Point defects in crystals that contain germanium: maximum shift of a host atom, defect formation energy and outward shift of the neighbours

This page lists the maximum shift of a host atom, defect formation energy and outward shift of the neighbours of 11 point defects in crystals that contain germanium. I calculated all values with SevenNet-0 in SevenNet.

```
crystal	crystal structure	defect	max. shift of a host atom (Å)	defect formation energy (eV)	mean outward shift of neighbours (Å)
Ge2SiN4	P2_1/m	Si-on-Ge antisite (site 2 of 2), cell of 28 atoms	0.093	-2.4	-0.1
Si3GeSn2N8	C2	Ge-on-Sn antisite, cell of 28 atoms	0.172	-0.7	-0.2
Si2GeC	R3m	Si-on-Ge antisite, cell of 28 atoms	0.567	-0.6	0.0
ZnGeAsN	P3m1	N vacancy, cell of 35 atoms	0.521	-0.1	-0.5
SiGe7	Amm2	Ge-on-Si antisite, cell of 32 atoms	0.044	0.1	0.0
MnGeP2Se6	–	Se vacancy, sheet, cell of 29 atoms	0.565	0.4	-0.3
GeSn	R-3m	Ge vacancy, cell of 27 atoms	0.440	0.8	-0.4
Ge7Sn	P-43m	Ge vacancy (next to 4 Ge), cell of 31 atoms	0.344	1.0	-0.3
Si7Ge	R3m	Si vacancy (site 6 of 7), cell of 31 atoms	0.366	2.3	-0.2
Si5GeN8	I-4	N vacancy (next to 3 Si), cell of 27 atoms	0.116	5.0	-0.1
Si3GeO8	Pmmm	O vacancy (site 4 of 4), cell of 35 atoms	0.213	6.8	0.1
```

The highest defect formation energy in the table belongs to the O vacancy in Si3GeO8 (6.8 eV), the lowest to the Si-on-Ge antisite in Ge2SiN4 (-2.4 eV). I see no clear relation between outward shift of the neighbours and defect formation energy in this table. The defects are neutral, and their energies are for atoms exchanged with the pure elements.